This memo covers 16 films with (100) faces. Their mean nearest-neighbour distance and surface energy come from MACE-MPA-0 calculations run in MACE and are given in the table that follows.

```
crystal          crystal structure    film  mean nearest-neighbour distance (Å)  surface energy (J/m²)
TiSiO4(100)                 Pmn2_1   7.0 Å                                 1.76                  1.590
TaNbN(100)                  P4/nmm   6.2 Å                                 2.09                  2.031
Sr2HfSnO6(100)                I4/m   5.7 Å                                 2.10                  1.032
SrLaGaO4(100)                 I4mm   3.8 Å                                 2.13                  0.861
CoIrSiGe(100)                 P2_1   9.2 Å                                 2.33                  1.432
VMnP(100)                   P4/nmm   8.7 Å                                 2.38                  1.933
Mn2NiSi(100)                 I-4m2   3.6 Å                                 2.38                  1.762
ZnAg2SiSe4(100)                I-4  15.0 Å                                 2.39                  0.399
Ga3Co(100)                P4_2/mnm   6.3 Å                                 2.40                  1.363
NiPtGe2(100)                Pmn2_1   7.2 Å                                 2.42                  1.140
Fe2Co5(100)                   C2/m  11.8 Å                                 2.43                  2.636
RhGe(100)                     Pnma   5.7 Å                                 2.45                  1.557
NbAl5Ni2(100)               I4/mmm   5.9 Å                                 2.47                  1.733
Cd5SeS4(100)                  Imm2   4.2 Å                                 2.51                  0.243
Pd3Pt2(100)                   C2/m   8.1 Å                                 2.73                  1.682
Hf2In5(100)                 P4/mbm  10.2 Å                                 3.00                  1.006
```

- No clear trend links mean nearest-neighbour distance to surface energy in this set of crystals.
- The largest mean nearest-neighbour distance in the table belongs to Hf2In5(100), and the smallest mean nearest-neighbour distance belongs to TiSiO4(100).
- Ga3Co(100) and Fe2Co5(100) have nearly the same mean nearest-neighbour distance (2.40 Å and 2.43 Å), but clearly different surface energy: 1.363 J/m² against 2.636 J/m².